A table of mean nearest-neighbour distance, electron affinity and band gap for sheets that contain phosphorus

We calculated the mean nearest-neighbour distance, electron affinity and band gap of 7 sheets that contain phosphorus with rVV10, using the unnamed code, and collected the results in the table.

<table>
<tr><th>crystal</th><th>form</th><th>mean nearest-neighbour distance (Å)</th><th>electron affinity (eV)</th><th>band gap (eV)</th></tr>
<tr><td>BP</td><td>3 layers</td><td>1.86</td><td>4.91</td><td>0.31</td></tr>
<tr><td>AlB3P4</td><td>single layer</td><td>1.94</td><td>4.94</td><td>0.49</td></tr>
<tr><td>GaAsP2Se6</td><td>single layer</td><td>2.38</td><td>4.44</td><td>0.90</td></tr>
<tr><td>AgBP2S6</td><td>2 layers</td><td>2.06</td><td>4.66</td><td>1.16</td></tr>
<tr><td>SiP</td><td>2 layers</td><td>2.29</td><td>4.13</td><td>1.34</td></tr>
<tr><td>Ge3As2P</td><td>single layer</td><td>2.44</td><td>4.09</td><td>1.40</td></tr>
<tr><td>MgPSe3</td><td>3 layers</td><td>2.34</td><td>4.16</td><td>1.90</td></tr>
</table>

Compare the mean nearest-neighbour distance and electron affinity columns: a larger mean nearest-neighbour distance tends to go with a smaller electron affinity. One pair that goes against it is GaAsP2Se6 (mean nearest-neighbour distance 2.38 Å, electron affinity 4.44 eV) and SiP (mean nearest-neighbour distance 2.29 Å, electron affinity 4.13 eV). GaAsP2Se6 has the larger mean nearest-neighbour distance, yet its electron affinity is larger. The electron affinity ranges from 4.09 eV for Ge3As2P up to 4.94 eV for AlB3P4.